**Table of elastic constant C11, longitudinal speed of sound, elastic constant C44 and formation energy for crystals of space group R3m**

Below you find the elastic constant C11, longitudinal speed of sound, elastic constant C44 and formation energy for 8 crystals of space group R3m. The numbers are calculated values. We used PET-OMat-S in UPET.

| crystal | C11 (GPa) | longitudinal speed of sound (km/s) | C44 (GPa) | formation energy (eV/atom) |
|---|---|---|---|---|
| In4Sb2PN | 51.3 | 3.2 | 10 | 0.128 |
| Si9Ge | 170.7 | 7.9 | 53 | 0.008 |
| Al3CoNi | 165.3 | 6.1 | 64 | −0.067 |
| AlIn6Sb5As2 | 70.7 | 3.6 | 17 | −0.141 |
| Al5NiCu | 139.1 | 5.7 | 25 | −0.153 |
| AlCdSbS | 80.8 | 4.2 | 19 | −0.445 |
| ZnBe3Se2S2 | 138.9 | 6.1 | 45 | −0.839 |
| Y2Pt2SiTe | 128.2 | 3.9 | 34 | −1.070 |

Crystals with a higher longitudinal speed of sound tend to have a higher elastic constant C11 as well. Take AlCdSbS and Y2Pt2SiTe. The longitudinal speed of sound of AlCdSbS is higher, 4.2 km/s against 3.9 km/s. But its elastic constant C11 is lower, 80.8 GPa against 128.2 GPa. Among the crystals that contain antimony, 3 in all, the mean elastic constant C11 is 67.6 GPa. Among the others it is 148.4 GPa.